Calculations with rev-vdW-DF2, run in CP2K 2026.2, supplied the formation energy, elastic constant C13, mean nearest-neighbour distance and band gap of the 9 crystals that contain antimony collected in the table below.

```
crystal          formation energy (eV/atom)  C13 (GPa)  mean nearest-neighbour distance (Å)  band gap (eV)
CaYSbS (P4/mmm)                     -1.6718         18                               2.9820            0.0
AlGaSbAs (R3m)                      -0.2433         26                               2.5440            0.0
SnBiSbTe4 (R3m)                     -0.2282         23                               3.1394            0.3
BiSbSe3 (R3m)                       -0.3037         24                               2.9130            0.0
GeSb2Se4 (R3m)                      -0.2489         24                               2.8123            0.3
BaLiSb (P-6m2)                      -0.9418         12                               3.0762            0.6
Ag2PbSbI (P3m1)                     -0.1302         25                               2.9221            0.4
ScSbTeSe2 (R3m)                     -0.9446         21                               2.8246            0.5
InBSbN (P3m1)                        0.1417         29                               1.9124            0.0
```

There is a general trend linking the two properties. Crystals whose formation energy is higher mostly have an elastic constant C13 that is higher too. Not every crystal follows suit. Although SnBiSbTe4 exceeds BiSbSe3 in formation energy, with -0.2282 eV/atom against -0.3037 eV/atom, its elastic constant C13 of 23 GPa is lower than that of BiSbSe3, which is 24 GPa.